The values of mean nearest-neighbour distance and minimum direct gap shown here for 9 crystals of space group R-3m come from PBE+U calculations carried out in SIESTA 5.4.2. Unlike the other columns, the mean atomic mass comes straight from the formula rather than from the calculations.

```json
[
  {"crystal": "LiCoO2", "mean nearest-neighbour distance (Å)": 1.983, "mean atomic mass (u)": 24.47, "minimum direct gap (eV)": 2.6},
  {"crystal": "LaCuO2", "mean nearest-neighbour distance (Å)": 1.998, "mean atomic mass (u)": 58.61, "minimum direct gap (eV)": 3.1},
  {"crystal": "CuScO2", "mean nearest-neighbour distance (Å)": 1.932, "mean atomic mass (u)": 35.12, "minimum direct gap (eV)": 2.6},
  {"crystal": "NaCoO2", "mean nearest-neighbour distance (Å)": 2.057, "mean atomic mass (u)": 28.48, "minimum direct gap (eV)": 2.5},
  {"crystal": "Ba2CuBrO2", "mean nearest-neighbour distance (Å)": 2.351, "mean atomic mass (u)": 75.02, "minimum direct gap (eV)": 3.0},
  {"crystal": "CoAgO2", "mean nearest-neighbour distance (Å)": 2.102, "mean atomic mass (u)": 49.70, "minimum direct gap (eV)": 1.4},
  {"crystal": "Sr2CuBrO2", "mean nearest-neighbour distance (Å)": 2.275, "mean atomic mass (u)": 58.45, "minimum direct gap (eV)": 3.2},
  {"crystal": "YCuO2", "mean nearest-neighbour distance (Å)": 1.967, "mean atomic mass (u)": 46.11, "minimum direct gap (eV)": 3.1},
  {"crystal": "CuPb2BrO2", "mean nearest-neighbour distance (Å)": 2.289, "mean atomic mass (u)": 98.31, "minimum direct gap (eV)": 2.1}
]
```

Ba2CuBrO2 has the largest mean nearest-neighbour distance in the table, at 2.351 Å, while CuScO2 has the smallest mean nearest-neighbour distance, at 1.932 Å. The mean nearest-neighbour distance and the mean atomic mass go roughly together in this table, in that a larger mean nearest-neighbour distance usually comes with a higher mean atomic mass. One exception is LiCoO2 against CuScO2: LiCoO2 has the larger mean nearest-neighbour distance (1.983 Å against 1.932 Å), yet its mean atomic mass is lower, at 24.47 u compared with 35.12 u. The mean nearest-neighbour distance of LiCoO2 and of LaCuO2 is nearly identical, at 1.983 Å and 1.998 Å, yet the mean atomic mass is 24.47 u for LiCoO2 and 58.61 u for LaCuO2.